# A look at Poisson's ratio, elastic constant C11 and minimum optical phonon frequency in crystals of space group I-4m2 that contain nitrogen

None of the values below were measured. The Poisson's ratio, elastic constant C11 and minimum optical phonon frequency of these 15 crystals of space group I-4m2 that contain nitrogen were calculated with PET-OMat-S in UPET 0.3.1.

| crystal | Poisson's ratio | C11 (GPa) | min. optical phonon at Γ (cm⁻¹) |
|---|---|---|---|
| Hf4CN2 | 0.25 | 415.5 | 129 |
| Al2InAs2N | 0.31 | 139.7 | 57 |
| Al5In2N7 | 0.27 | 320.1 | 84 |
| Ti2Mo2CN | 0.32 | 411.5 | 117 |
| AlGa2As2N | 0.26 | 158.4 | 77 |
| B3PN2 | 0.18 | 509.2 | 316 |
| Ga2InSbN2 | 0.40 | 102.1 | 61 |
| Al2GaAsN2 | 0.30 | 162.1 | 127 |
| In5As4N | 0.29 | 98.9 | 40 |
| ScAl2N3 | 0.30 | 315.3 | 215 |
| Ga3B2N5 | 0.24 | 433.1 | 128 |
| GaB2PN2 | 0.19 | 404.0 | 217 |
| Al3PN2 | 0.27 | 239.2 | 197 |
| Al3P2N | 0.26 | 205.6 | 127 |
| YScIn2N4 | 0.26 | 251.5 | 129 |

Where the minimum optical phonon frequency is higher, the elastic constant C11 is mostly higher too. Not every pair fits. With a minimum optical phonon frequency of 197 cm⁻¹, Al3PN2 is ahead of Ti2Mo2CN at 117 cm⁻¹, but its elastic constant C11 of 239.2 GPa is lower than the 411.5 GPa of Ti2Mo2CN. In minimum optical phonon frequency, Ga3B2N5 and Al3P2N hardly differ (128 cm⁻¹ and 127 cm⁻¹), yet the elastic constant C11 of Ga3B2N5 is 433.1 GPa while that of Al3P2N is 205.6 GPa.